For 10 crystals that contain oxygen we calculated the formation energy, mean nearest-neighbour distance and density with SevenNet-0, running SevenNet, and the results are summarised below. The mean atomic mass follows from the formula alone and needs no calculation.

```
crystal      structure  formation energy (eV/atom)  mean atomic mass (u)  mean nearest-neighbour distance (Å)  density (g/cm³)
K4TeO5             P-1                       −1.48                    36                                2.250             3.41
SrRuO3            Cmcm                       −1.77                    47                                2.129             6.28
LuNbO4           P-4m2                       −2.97                    55                                2.109             8.19
Sr3LaTa3O12        R3m                       −3.11                    60                                2.078             7.35
Ca3BPO3       P6_3/mmc                       −2.36                    26                                1.969             2.60
LuAlO3             R3c                       −3.35                    50                                1.949             8.05
MgZrAl2O6         Imm2                       −2.98                    27                                1.926             4.51
HfGeO4            Pnc2                       −2.57                    53                                1.900             7.98
SiGe3O8           Immm                       −1.88                    31                                1.854             5.56
LaYH6O6            P-6                       −1.98                    24                                1.193             4.05
```

At the top end, LuNbO4 reaches a density of 8.19 g/cm³, and at the bottom end Ca3BPO3 has 2.60 g/cm³. On the whole, the density is higher where the mean atomic mass is higher. The tendency does not hold for K4TeO5 against MgZrAl2O6: the mean atomic mass is higher for K4TeO5 (36 u against 27 u), whereas its density is lower (3.41 g/cm³ against 4.51 g/cm³). The lower density of K4TeO5 comes from the room its atoms occupy, 17.71 Å³ per atom against 9.77 Å³ for MgZrAl2O6, which outweighs their greater mass.